This table holds 16 crystals of space group P2/m. The density of states near the Fermi level and lattice parameter c shown for each were calculated with r2SCAN+rVV10 in the unnamed code.

```
crystal    DOS within 0.2 eV of the Fermi level (states/eV per atom)  c (Å)
TaSnTe4                                                         0.37   7.39
TaPtSe4                                                         0.51   6.27
TiTaAg2                                                         0.77   5.20
TiTaNb2C4                                                       0.33   5.44
TiSnS4                                                          0.07   6.24
CrCuBr4                                                         0.53   6.53
ZrTaTe4                                                         0.50   6.81
HfPdTe4                                                         0.43   6.72
TaPtTe4                                                         0.58   6.90
TaMoTe4                                                         0.52   7.05
PtWTe4                                                          0.53   7.07
PtWS4                                                           0.44   6.19
TaSnSe4                                                         0.40   6.75
MoSnS4                                                          0.38   6.45
TiTaAl2                                                         0.81   5.06
PtWSe4                                                          0.48   6.49
```

Among these crystals, knowing the lattice parameter c tells me little about the density of states near the Fermi level. I find TiSnS4 and PtWS4 nearly matched in lattice parameter c (6.24 Å, 6.19 Å), while their density of states near the Fermi level values (0.07 states/eV per atom, 0.44 states/eV per atom) are clearly different.